## Crystals that contain gallium and their calculated longitudinal speed of sound, mean nearest-neighbour distance and transverse speed of sound

The following table gives calculated values of longitudinal speed of sound, mean nearest-neighbour distance and transverse speed of sound for 13 crystals that contain gallium. The calculations were carried out in MACE at the MACE-MPA-0 level.

| crystal | structure | longitudinal speed of sound (km/s) | mean nearest-neighbour distance (Å) | transverse speed of sound (km/s) |
|---|---|---|---|---|
| GaTlSeO | Pmm2 | 2.9 | 2.2451 | 1.17 |
| Al4GaSb5 | R3m | 4.5 | 2.6862 | 2.41 |
| AlGaInAs3 | Imm2 | 4.5 | 2.5221 | 2.37 |
| GaIn2AsP2 | I-4m2 | 4.6 | 2.5216 | 2.45 |
| AlGa3SbP3 | P3m1 | 5.3 | 2.4227 | 2.91 |
| Al2GaBAs4 | Pmm2 | 5.3 | 2.3586 | 2.83 |
| NbGaPb2O6 | P4/mmm | 5.5 | 2.1481 | 2.95 |
| Ga3InB2P6 | C2 | 5.7 | 2.1470 | 3.20 |
| MgGa2In2CdO8 | Cm | 5.8 | 2.0346 | 2.80 |
| MnGaCo2 | Heusler | 5.9 | 2.4868 | 3.31 |
| Al2Ga4P3N3 | Cm | 6.0 | 2.0792 | 3.21 |
| Ga4SnO8 | C2/m | 6.3 | 1.9093 | 3.34 |
| ScAlGa2O6 | P1 | 6.9 | 1.8728 | 3.59 |

On the whole, the longitudinal speed of sound is lower where the mean nearest-neighbour distance is larger, even if not every pair of crystals follows this pattern. One pair that departs from this trend is GaIn2AsP2 and GaTlSeO. Although the mean nearest-neighbour distance of GaIn2AsP2 is larger (2.5216 Å compared with 2.2451 Å), its longitudinal speed of sound of 4.6 km/s is higher than the 2.9 km/s found for GaTlSeO. At the upper end of the mean nearest-neighbour distance values stands Al4GaSb5 with 2.6862 Å, and at the lower end stands ScAlGa2O6 with 1.8728 Å.